The table gives the net spin moment per atom and Fermi velocity calculated for 7 crystals of the CdI2 type. The calculations were performed with FLEUR at the LDA level. The structures used here were obtained from a preceding relaxation with PBEsol.

```
crystal,net moment per atom (μB),mean Fermi velocity (×10⁵ m/s)
NiPt2,0.39,3.22
Ni2Rh,0.47,2.49
Co2Pt,1.19,3.96
Al2Co,0.03,4.01
Co2Pd,1.20,3.72
Co2Rh,1.13,2.91
Co2Ni,1.23,3.20
```

No clear relation between the net spin moment per atom and the Fermi velocity is apparent in this table. The series Co2Ni 1.23 μB, Co2Pd 1.20 μB, Co2Pt 1.19 μB differs by a single element taken from successive rows of one group, and the net spin moment per atom falls at every step. The net spin moment per atom ranges from 0.03 μB for Al2Co to 1.23 μB for Co2Ni.